Table of minimum direct gap, ionisation energy and mean nearest-neighbour distance for films with (110) faces

The table lists the minimum direct gap, ionisation energy and mean nearest-neighbour distance of 10 films with (110) faces, calculated with r2SCAN in the unnamed code.

| crystal | crystal structure | film | minimum direct gap (eV) | ionisation energy (eV) | mean nearest-neighbour distance (Å) |
|---|---|---|---|---|---|
| ZnMoO4(110) | P2/c | 3.6 Å | 3.628 | 7.9 | 1.7860 |
| V2Cd2O7(110) | C2/m | 11.1 Å | 3.208 | 7.5 | 1.7976 |
| Th5Si5Se4O16(110) | – | 13 Å, Se at the surface | 1.998 | 5.7 | 1.8462 |
| LiF(110) | rock salt | 10.1 Å | 6.948 | 7.6 | 1.9310 |
| BAs(110) | zinc blende | 11.8 Å | 1.533 | 5.3 | 2.0432 |
| Cs3AlF6(110) | Fm-3m | 6.5 Å | 5.744 | 6.6 | 2.1354 |
| TiNiGe(110) | half-Heusler | 7.9 Å | 0.221 | 4.2 | 2.3626 |
| InP(110) | zinc blende | 8.4 Å | 1.619 | 5.5 | 2.5299 |
| MgZnTe2(110) | – | 11 Å, Te at the surface | 2.656 | 5.7 | 2.6462 |
| AgCl(110) | rock salt | 21.2 Å | 1.554 | 5.8 | 2.7290 |

The minimum direct gap ranges from 0.221 eV for TiNiGe(110) to 6.948 eV for LiF(110). The ionisation energy and the minimum direct gap largely increase together: the larger the minimum direct gap, the higher the ionisation energy in most cases. An exception to this tendency is Th5Si5Se4O16(110): its minimum direct gap is larger than that of AgCl(110) (1.998 eV against 1.554 eV), yet its ionisation energy is lower (5.7 eV against 5.8 eV).